Ionisation energy, minimum direct gap, surface energy and electron affinity for films that contain tellurium

The table below gives the ionisation energy, minimum direct gap, surface energy and electron affinity of 8 films that contain tellurium, which I calculated with r2SCAN in VASP 6.6.1.

```
crystal           crystal structure   film  ionisation energy (eV)  minimum direct gap (eV)  surface energy (J/m²)  electron affinity (eV)
CdHgTeSe(11-20)                P3m1  9.1 Å                    5.68                      1.3                  0.164                     4.4
Sc2GeTe3Se(010)                Imm2  8.7 Å                    4.61                      0.8                  0.327                     4.2
HgCdTe2(11-20)                  R3m  9.4 Å                    5.34                      1.3                  0.202                     4.1
Sn2Te5(010)                    C2/m  4.3 Å                    5.09                      1.3                  0.256                     3.9
Cu2SiTe3(100)                  Imm2  4.2 Å                    4.76                      0.9                  0.304                     3.9
MgTe2(110)                     Pa-3  7.4 Å                    4.97                      1.2                  0.497                     3.8
ZnCdHgTe3(010)                 Imm2  6.7 Å                    5.27                      1.5                  0.259                     3.8
Mg2Cd3Te5(11-20)                R3m  4.6 Å                    5.86                      2.7                  0.271                     3.1
```

Where the minimum direct gap is larger, the ionisation energy tends to be higher too. ZnCdHgTe3(010) and CdHgTeSe(11-20) go against this: ZnCdHgTe3(010) has the larger minimum direct gap of the two (1.5 eV against 1.3 eV), yet its ionisation energy is lower (5.27 eV against 5.68 eV). Of all entries, Mg2Cd3Te5(11-20) shows the largest minimum direct gap (2.7 eV) and Sc2GeTe3Se(010) the smallest (0.8 eV). Averaged over the 4 crystals that contain cadmium, the minimum direct gap is 1.7 eV. For the rest it is 1.1 eV.